The table below lists the calculated minimum direct gap and energy above the bulk of 19 sheets that contain tellurium. All values were obtained with LDA in SIESTA.

\begin{tabular}{lrrr}
\hline
crystal & form & minimum direct gap (eV) & energy above the bulk (J/m²) \\
\hline
W2TeSe3 & single layer & 1.53 & 0.348 \\
In2Te5 & single layer & 1.29 & 0.287 \\
WTe2 & 3 layers & 1.10 & 0.362 \\
GaGeTe & single layer & 1.07 & 0.208 \\
InTe & 2 layers & 1.05 & 0.225 \\
CdPbTe2 & single layer & 0.95 & 0.330 \\
GaTe & 4 layers & 0.94 & 0.204 \\
Sc2Te3 & 2 layers & 0.91 & 0.270 \\
GaInTeSe & 2 layers & 0.90 & 0.191 \\
HfPtTe2Se2 & single layer & 0.66 & 0.377 \\
BiTeCl & 3 layers & 0.60 & 0.344 \\
Bi2Te2Se & 2 layers & 0.55 & 0.365 \\
Bi2Te3 & 3 layers & 0.44 & 0.392 \\
Bi2Sb2Te5Se & 2 layers & 0.44 & 0.380 \\
Sb2TeSe2 & 2 layers & 0.39 & 0.387 \\
Sb4Te5Se & 2 layers & 0.38 & 0.358 \\
GeSb2Te2S2 & single layer & 0.36 & 0.364 \\
BiSbTe3 & 3 layers & 0.33 & 0.374 \\
Sb2Te3 & 3 layers & 0.27 & 0.413 \\
\hline
\end{tabular}

A higher energy above the bulk usually goes along with a smaller minimum direct gap, although the pattern is not strict. The tendency does not hold everywhere. For W2TeSe3, the energy above the bulk is 0.348 J/m², above the 0.191 J/m² of GaInTeSe, but the minimum direct gap of W2TeSe3, 1.53 eV, is larger than that of GaInTeSe, 0.90 eV. Although their energies above the bulk are almost equal (0.348 J/m² for W2TeSe3, 0.344 J/m² for BiTeCl), the two differ markedly in minimum direct gap, at 1.53 eV and 0.60 eV.